## Calculated minimum direct gaps for crystals that contain tin

The table below lists the minimum direct gaps of 12 crystals that contain tin, calculated with HSEsol in VASP. Before these calculations, all structures had been relaxed with PBEsol. Unlike the other columns, the mean atomic mass is not computed but simply read off from the formula.

```
crystal            minimum direct gap (eV)  mean atomic mass (u)
SiGeSnPbO8 (P2)                      2.554                    46
SrSnO2 (P4mm)                        2.020                    60
BaSrTiSnO6 (Pmm2)                    4.735                    49
Si3Ge4Sn3 (Cm)                       0.761                    73
HfSiSn2O8 (Cmm2)                     3.680                    48
Si2GeSnSe8 (P2)                      2.167                    73
Sn3N4 (P6_3/m)                       1.312                    59
Y2SnPbO6 (R-3)                       4.372                    60
HfSnO4 (Pnc2)                        4.703                    60
In2Cd3SnO8 (Cm)                      1.637                    58
Ca3SnO (Pm-3m)                       0.350                    51
Tl2Au2SnS4 (Ibam)                    1.973                   117
```

The minimum direct gap and the mean atomic mass vary largely independently of each other across the table. The 8 crystals that contain oxygen have a mean minimum direct gap of 3.006 eV, the others one of 1.553 eV.